Table of gap between filled and empty levels and maximum atomic spin moment for point defects in crystals that contain germanium

The gap between filled and empty levels and maximum atomic spin moment shown for these 11 point defects in crystals that contain germanium come from HSE06@PBE calculations run in GPAW. Structural relaxation preceded these calculations and used PBE.

```
crystal,crystal structure,defect,gap between filled and empty levels (eV),max. spin moment of an atom (μB)
Si2GeN4,Pm,"N interstitial, cell of 29 atoms",2.173,0.166
LiGeBO4,I-4,"B vacancy, cell of 34 atoms",2.366,0.393
GeO2,rutile,"N-doped, cell of 24 atoms",2.791,0.304
Hf2GeO6,C222,4.17% N,2.275,0.272
MgZnGeO4,C2/m,6.25% N,1.283,0.202
SiGeO4,C222_1,"F-doped, cell of 24 atoms",2.159,0.233
SiGeS4,I-4,"Bi-doped, cell of 30 atoms",0.749,0.117
Li6MoGeO8,P2,12.5% F,2.207,0.756
Li4SiGeS6,Cm,"Zn-doped, cell of 36 atoms",0.884,0.159
Si2GeO6,C2,2.78% N,3.109,0.297
Ge3Sn3N8,P-6,"H interstitial, cell of 29 atoms",1.605,0.244
```

Crystals with a larger gap between filled and empty levels tend to have a larger maximum atomic spin moment, though not in every case. Si2GeO6 with 2.78% N has a larger gap between filled and empty levels than Li6MoGeO8 with 12.5% F (3.109 eV against 2.207 eV). Its maximum atomic spin moment, at 0.297 μB, is nevertheless smaller than the 0.756 μB of Li6MoGeO8 with 12.5% F. The N interstitial in Si2GeN4 and the H interstitial in Ge3Sn3N8 form a further exception: the N interstitial in Si2GeN4 has the larger gap between filled and empty levels (2.173 eV against 1.605 eV), yet its maximum atomic spin moment is smaller than that of the H interstitial in Ge3Sn3N8 (0.166 μB against 0.244 μB).